This table collects calculated defect formation energy, outward shift of the neighbours, maximum shift of a host atom and density of states near the Fermi level for 11 sulfur vacancies. The calculations were carried out in the unnamed code with PBE+D3(BJ).

| crystal | crystal structure | defect | defect formation energy (eV) | mean outward shift of neighbours (Å) | max. shift of a host atom (Å) | DOS within 0.4 eV of the Fermi level (states/eV per atom) |
|---|---|---|---|---|---|---|
| LiTi3S6 | P-3m1 | S vacancy (site 3 of 3), cell of 39 atoms | 3.917 | 0.059 | 0.074 | 0.46 |
| HfTaSeS3 | P3m1 | S vacancy (site 1 of 3), cell of 23 atoms | 3.910 | -0.052 | 0.079 | 0.34 |
| NbVW2S8 | Pmm2 | S vacancy (site 3 of 4), cell of 23 atoms | 3.654 | -0.034 | 0.050 | 0.38 |
| TaMoSeS3 | P3m1 | S vacancy (site 2 of 3), cell of 23 atoms | 3.568 | -0.019 | 0.049 | 0.42 |
| FeS | P4/nmm | S vacancy, cell of 31 atoms | 3.019 | -0.052 | 0.070 | 0.63 |
| VWS4 | Amm2 | S vacancy (next to 3 V), −3% biaxial strain in the (10-10) plane, cell of 23 atoms | 2.087 | 0.170 | 0.468 | 0.25 |
| VMoS4 | P-6m2 | S vacancy (next to 3 V), cell of 23 atoms | 2.048 | 0.188 | 0.521 | 0.24 |
| ReMo3S8 | Imm2 | S vacancy (site 4 of 4), cell of 23 atoms | 2.000 | 0.050 | 0.153 | 0.19 |
| PtSnSe3S | P3m1 | S vacancy, cell of 23 atoms | 1.727 | -0.008 | 0.718 | 0.20 |
| TiNbS4 | P-6m2 | S vacancy (next to 3 Ti), cell of 23 atoms | 1.548 | 0.244 | 0.747 | 0.53 |
| GeSeS | P-3m1 | S vacancy, cell of 53 atoms | 1.378 | 0.263 | 0.265 | 0.27 |

On the whole, crystals with a larger outward shift of the neighbours also have a larger maximum shift of a host atom, although the pattern is not perfect. The S vacancy in GeSeS goes against this. Its outward shift of the neighbours is larger than that of the S vacancy in PtSnSe3S (0.263 Å against -0.008 Å), yet its maximum shift of a host atom is smaller (0.265 Å against 0.718 Å). Likewise, the S vacancy in TaMoSeS3 has a larger outward shift of the neighbours than the S vacancy in HfTaSeS3 (-0.019 Å and -0.052 Å respectively), but the maximum shift of a host atom of the S vacancy in TaMoSeS3 is smaller, with 0.049 Å against 0.079 Å. Only neutral defects are considered, and their energies assume that atoms are exchanged with the pure elements.